The table below gives calculated values of the density of states near the Fermi level, degree of spin polarisation near the Fermi level and lattice parameter c for 6 crystals of space group P-6 that contain phosphorus. All calculations used PBE as implemented in the unnamed plane-wave code.

| crystal | DOS within 0.2 eV of the Fermi level (states/eV per atom) | degree of spin polarisation (%) | c (Å) |
|---|---|---|---|
| Mn3Ni3GeP2 | 0.587 | 63.4 | 3.48 |
| Mn3Ni3AsP2 | 0.675 | 42.5 | 3.49 |
| Mn3Ni3SbP2 | 0.722 | 37.5 | 3.53 |
| Mn3Cu3SbP2 | 0.598 | 16.5 | 3.61 |
| Mn3Ni3BiP2 | 0.725 | 10.5 | 3.65 |
| Mn3Pt3SbP2 | 0.476 | 6.2 | 3.82 |

At 0.725 states/eV per atom, the density of states near the Fermi level of Mn3Ni3BiP2 is the highest in the table. That of Mn3Pt3SbP2, 0.476 states/eV per atom, is the lowest. For these crystals, knowing the degree of spin polarisation near the Fermi level gives little indication of the density of states near the Fermi level. For Mn3Ni3AsP2 0.675 states/eV per atom, Mn3Ni3SbP2 0.722 states/eV per atom, Mn3Ni3BiP2 0.725 states/eV per atom, each step down the group raises the density of states near the Fermi level.